For 7 crystals of space group P2_1/m, the mean nearest-neighbour distance and formation energy given below were calculated with r2SCAN using the unnamed code. The mean atomic mass is not a calculated result but follows from the chemical formula.

```
crystal   mean nearest-neighbour distance (Å)  formation energy (eV/atom)  mean atomic mass (u)
HfTaSi2                                  2.53                      -0.636                103.90
Ti2CuIr                                  2.54                      -0.395                 87.88
PdPtSi2                                  2.42                      -0.619                 89.42
Ti2NiCu                                  2.51                      -0.230                 54.49
GeSn2As4                                 2.54                       0.169                 87.11
PbTiO3                                   1.92                      -2.532                 60.61
WMoO6                                    1.80                      -2.170                 46.97
```

In most cases the formation energy is higher where the mean nearest-neighbour distance is larger. Although the mean nearest-neighbour distance of HfTaSi2 is larger than that of PdPtSi2 (2.53 Å against 2.42 Å), its formation energy is lower (-0.636 eV/atom against -0.619 eV/atom).